All 12 films with (110) faces in the table were run through Quantum ESPRESSO with LDA to obtain their work function and mean nearest-neighbour distance.

| crystal | crystal structure | film | work function (eV) | mean nearest-neighbour distance (Å) |
|---|---|---|---|---|
| B5Sb2P3(110) | – | 8 Å, Sb at the surface | 4.4 | 1.9437 |
| CdNi2O3(110) | – | 9 Å, Cd at the surface | 4.6 | 1.9512 |
| ZnNi2O3(110) | – | 9 Å, Zn at the surface | 4.4 | 1.9961 |
| LiInO(110) | P4/mmm | 4.1 Å | 4.1 | 2.0894 |
| HfC(110) | rock salt | 9.7 Å | 3.8 | 2.2011 |
| MnS(110) | rock salt | 10.1 Å | 4.6 | 2.2994 |
| MnFe2Si(110) | Heusler | 5.8 Å | 5.1 | 2.3203 |
| AlCo(110) | CsCl type | 3.9 Å | 4.9 | 2.4269 |
| TaW3(110) | Fm-3m | 4.5 Å | 4.8 | 2.5962 |
| Ag(110) | fcc | 5.7 Å | 4.6 | 2.7477 |
| LaSe(110) | rock salt | 10.6 Å | 2.7 | 2.9336 |
| NaLa2Tl3(110) | – | 8 Å, La at the surface | 3.5 | 3.2403 |

Across these crystals, mean nearest-neighbour distance and work function do not follow each other in any evident way.